Here we look at 7 crystals of space group Pm. Their electronic permittivity, static permittivity and volume per atom were calculated with r2SCAN, using the unnamed plane-wave code, and are given in the table. We did not need any calculation for the mean atomic mass, because it comes straight from the formula.

| crystal | electronic relative permittivity | static relative permittivity | volume per atom (Å³) | mean atomic mass (u) |
|---|---|---|---|---|
| Al2GaB5N8 | 4.697 | 9.44 | 7.689 | 18 |
| ZrAsPS6 | 5.875 | 9.85 | 26.173 | 43 |
| ZrTi3O8 | 3.732 | 12.90 | 17.578 | 30 |
| Al2Cu2S3O | 6.753 | 13.02 | 15.140 | 37 |
| HfSi7C8 | 7.730 | 11.64 | 10.999 | 29 |
| Zr2AsP3S12 | 5.771 | 9.34 | 25.308 | 41 |
| Ca4ClF7 | 2.295 | 8.04 | 15.302 | 27 |

Of all the crystals in the table, ZrAsPS6 has the largest volume per atom (26.173 Å³) and Al2GaB5N8 the smallest (7.689 Å³). In general, the mean atomic mass and the volume per atom go up together, although not in every case. One case that goes against this is Al2Cu2S3O compared with ZrTi3O8. With a mean atomic mass of 37 u against 30 u, Al2Cu2S3O has the higher mean atomic mass, but its volume per atom of 15.140 Å³ is smaller than the 17.578 Å³ of ZrTi3O8. On average, the volume per atom is 23.020 Å³ for the 3 crystals that contain zirconium and 12.283 Å³ for the rest.